Crystals of two elements: minimum direct gap and volume per atom

The table lists minimum direct gap and volume per atom for 12 crystals of two elements. All values were calculated at the PBE level with GPAW 26.7.0.

```
crystal  structure  minimum direct gap (eV)  volume per atom (Å³)
SiO2          P2_1                     5.49                15.711
RbCl     rock salt                     4.86                37.231
MgO       wurtzite                     3.44                12.205
TiO2        P3_221                     3.43                20.167
TiO2        P2_1/c                     2.41                 9.970
TlI      CsCl type                     2.05                39.154
CeO2      I4_1/amd                     1.71                18.299
CdP2      P4_32_12                     1.61                23.838
Si2Ge         Imm2                     1.08                21.540
Nb3N5         Cmcm                     1.06                12.893
HgSe        P3_221                     0.99                28.950
Si3Ge         Cmcm                     0.59                21.268
```

The largest value of volume per atom belongs to TlI (39.154 Å³), the smallest to TiO2 (P2_1/c) (9.970 Å³). There is no evident relation between minimum direct gap and volume per atom among these crystals. For the 5 entries that contain oxygen, the mean volume per atom is 15.270 Å³. It is 26.411 Å³ for all other entries.